The formation energies of crystals that contain silver

For 7 crystals that contain silver we have calculated the formation energies with RPA@r2SCAN, using VASP, and the results are collected in the following table. The geometry of each crystal comes from an earlier relaxation with r2SCAN, which is a different method from the one used here. The mean atomic mass in the table is not a result of the calculations. It follows directly from the formula.

| crystal | structure | mean atomic mass (u) | formation energy (eV/atom) |
|---|---|---|---|
| AgSiBO4 | I-4 | 30.11 | -2.256 |
| Al2CuAgO4 | P-6m2 | 36.17 | -2.294 |
| AlAgO2 | R-3m | 41.71 | -2.215 |
| Al2AgAuO4 | P-6m2 | 52.85 | -2.166 |
| GaAgSe2 | P3m1 | 83.88 | -0.389 |
| CuAg | CsCl type | 85.71 | 0.101 |
| Ag3Sn | Imm2 | 110.58 | 0.025 |

Of all the crystals in the table, CuAg has the highest formation energy, 0.101 eV/atom, and Al2CuAgO4 the lowest, -2.294 eV/atom. On the whole, the formation energy is higher where the mean atomic mass is higher. This is a tendency, not a strict law. The tendency does not hold for Al2CuAgO4 and AgSiBO4. Here the crystal with the higher mean atomic mass, Al2CuAgO4 (36.17 u against 30.11 u), has the lower formation energy: -2.294 eV/atom against -2.256 eV/atom. The 4 crystals that contain oxygen have a mean formation energy of -2.233 eV/atom, the others one of -0.088 eV/atom.